Take 11 crystals that contain arsenic. Their bulk modulus and volume per atom were worked out with PET-MAD-S 1.6 in UPET, and that is what the table shows. Keep in mind that the mean atomic mass is fixed by the formula and isn't calculated.

```
crystal,bulk modulus (GPa),volume per atom (Å³),mean atomic mass (u)
Ba2SnAs2 (Cmc2_1),34.9,33.3,108.64
In5SbAs2P2 (Imm2),56.2,28.5,90.77
In5AsP4 (R3m),62.9,26.2,77.29
Al2Ga2SbAs3 (Fmm2),62.8,24.3,67.49
BePbAs2 (R3m),57.0,23.8,91.51
AlGa5As6 (P31m),65.7,22.9,68.76
Hf3As4 (C2/m),86.5,21.5,119.31
Ga2CuAsS2 (I-4m2),71.5,20.1,57.01
Ga6SbAs3N2 (Cm),84.3,19.3,66.07
ScTaAlAs (Pm),120.4,17.5,81.95
Al3AsN2 (P3m1),132.7,13.6,30.65
```

If you run down the column, Al3AsN2 has the highest bulk modulus at 132.7 GPa, and Ba2SnAs2 has the lowest at 34.9 GPa. Looking across the table, a higher bulk modulus tends to come with a smaller volume per atom. The tendency does not hold for every pair. In5AsP4 has the higher bulk modulus (62.9 GPa against 57.0 GPa for BePbAs2), yet its volume per atom of 26.2 Å³ is larger than that of BePbAs2, at 23.8 Å³. Of the crystals here, 4 contain aluminium. Their mean bulk modulus is 95.4 GPa, against 64.8 GPa for the others.